The table lists the maximum atomic spin moment and maximum gap near the Fermi level of 10 aluminium-doped crystals that contain oxygen, calculated with PBEsol in Quantum ESPRESSO.

| crystal | crystal structure | defect | max. spin moment of an atom (μB) | max. gap near the Fermi level (eV) |
|---|---|---|---|---|
| ZnCdSiO4 | I2_12_12_1 | Al-doped, cell of 28 atoms | 0.139 | 1.990 |
| Na2GeO3 | Cmc2_1 | Al-doped, cell of 36 atoms | 0.331 | 2.954 |
| LiTaO3 | R3c | Al-doped, cell of 40 atoms | 0.454 | 3.225 |
| Ge3Sb2O9 | – | Al-doped, sheet, cell of 28 atoms | 0.187 | 3.736 |
| Li4GeO4 | Cmcm | Al-doped, cell of 36 atoms | 0.189 | 4.144 |
| HfGeO4 | I4_1/a | Al-doped, cell of 24 atoms | 0.101 | 4.272 |
| Mg2SiO4 | spinel | Al-doped, cell of 28 atoms | 0.119 | 4.807 |
| ZrSiO4 | F-43m | Al-doped, cell of 24 atoms | 0.111 | 4.917 |
| SiO2 | P2_1 | Al-doped, cell of 36 atoms | 0.127 | 5.394 |
| SiCO4 | P2_1 | Al-doped, cell of 24 atoms | 0.118 | 5.865 |

The maximum gap near the Fermi level ranges from 1.990 eV for Al-doped ZnCdSiO4 to 5.865 eV for Al-doped SiCO4. In most cases, a crystal whose maximum gap near the Fermi level is larger has a smaller maximum atomic spin moment.

An exception: Al-doped SiO2, with a larger maximum gap near the Fermi level than Al-doped HfGeO4 (5.394 eV against 4.272 eV), has a maximum atomic spin moment of 0.127 μB, which is larger than the 0.101 μB of Al-doped HfGeO4. Likewise, Al-doped LiTaO3 has a larger maximum gap near the Fermi level than Al-doped ZnCdSiO4 (3.225 eV vs. 1.990 eV) and nevertheless a larger maximum atomic spin moment (0.454 μB vs. 0.139 μB).